**Point defects in crystals that contain indium and their maximum gap near the Fermi level, substitution energy and change in volume per atom**

The table lists the maximum gap near the Fermi level, substitution energy and change in volume per atom of 7 point defects in crystals that contain indium, calculated with HSE06 in the unnamed plane-wave code.

\begin{tabular}{lrrrrr}
\hline
crystal & crystal structure & defect & max. gap near the Fermi level (eV) & substitution energy (eV) & change in volume (\%) \\
\hline
InBiO3 & R3c & Ga-doped, cell of 40 atoms & 4.311 & -0.5 & -1.7 \\
In2O3 & R-3c & Cu-doped, cell of 30 atoms & 2.487 & 4.0 & -2.2 \\
InAg2BSe4 & I-4 & Ga-doped, cell of 32 atoms & 1.606 & -0.1 & -1.6 \\
In4CdP4S & R3m & Al-doped, cell of 40 atoms & 1.386 & -0.7 & -1.2 \\
In2S3 & R-3c & Se-doped, cell of 40 atoms & 1.355 & 0.2 & 0.8 \\
In4CuAg3Te8 & P-4 & Sb-doped, cell of 32 atoms & 0.688 & 1.4 & -0.3 \\
InAs & wurtzite & Ga-doped, cell of 36 atoms & 0.430 & -0.1 & -1.2 \\
\hline
\end{tabular}

The change in volume per atom is largest for Se-doped In2S3 and smallest for Cu-doped In2O3. On the whole, the change in volume per atom and the maximum gap near the Fermi level move in opposite directions, with a larger change in volume per atom mostly matching a smaller maximum gap near the Fermi level. The tendency does not hold for Se-doped In2S3 and Ga-doped InAs. Although Se-doped In2S3 has a larger change in volume per atom, 0.8 % compared with −1.2 %, its maximum gap near the Fermi level of 1.355 eV is larger than the 0.430 eV of Ga-doped InAs. Only neutral defects are treated. The energies assume that atoms are exchanged with the pure elements.